## Crystals that contain arsenic: band gap and effective hole mass

10 crystals that contain arsenic, band gap and effective hole mass. All values calculated with PW91 in GPAW 26.7.0. The calculations use structures relaxed earlier with PBE.

| crystal | band gap (eV) | hole mass (mₑ) |
|---|---|---|
| Li2TaAsO6 (R3) | 2.674 | 2.432 |
| Al3Ga2As2P3 (Imm2) | 1.528 | 0.241 |
| Al4AsP3 (Cm) | 1.509 | 0.317 |
| AgHgAsS3 (Cc) | 1.200 | 1.149 |
| Au2BiAsO8 (C2) | 1.062 | 4.540 |
| Al4Sb2AsP (Fmm2) | 0.867 | 0.358 |
| Li3SbAs2O6 (C2/m) | 0.584 | 1.442 |
| GaB2As3 (Imm2) | 0.552 | 0.200 |
| Li2Pt4BiAsO8 (P4mm) | 0.509 | 0.588 |
| Co2SbAsS2 (P2_1) | 0.502 | 0.532 |

For these crystals, effective hole mass and band gap are not related in any evident way. Crystals that contain oxygen (4 of them) average 2.251 mₑ in effective hole mass. The remaining crystals average 0.466 mₑ.